## A comparison of change in volume per atom and maximum gap near the Fermi level across arsenic-doped crystals

The table below lists the change in volume per atom and maximum gap near the Fermi level of 8 arsenic-doped crystals, all calculated with PBEsol in GPAW.

```
crystal    crystal structure                                                                defect  change in volume (%)  max. gap near the Fermi level (eV)
Cs3Sb2Cl9               P321                                            As-doped, cell of 28 atoms                −2.280                               2.191
BP               zinc blende                                            As-doped, cell of 32 atoms                 1.030                               1.210
Al4C3                   R-3m  As-doped, +1.5% biaxial strain in the (0001) plane, cell of 28 atoms                 2.748                               0.719
Si9Ge                    I-4                                            As-doped, cell of 40 atoms                −0.288                               0.461
Si5Ge3                    Pm                                            As-doped, cell of 32 atoms                 0.136                               0.426
Si7Ge3                   R3m                                            As-doped, cell of 30 atoms                 0.314                               0.305
GeTe                     R3m    As-doped, +1% biaxial strain in the (0001) plane, cell of 32 atoms                −1.733                               0.294
Si11Ge                  Pmm2                                            As-doped, cell of 24 atoms                 0.055                               0.291
```

Of all entries, As-doped Al4C3 shows the largest change in volume per atom and As-doped Cs3Sb2Cl9 the smallest. For these crystals, the change in volume per atom and the maximum gap near the Fermi level appear to vary independently of one another.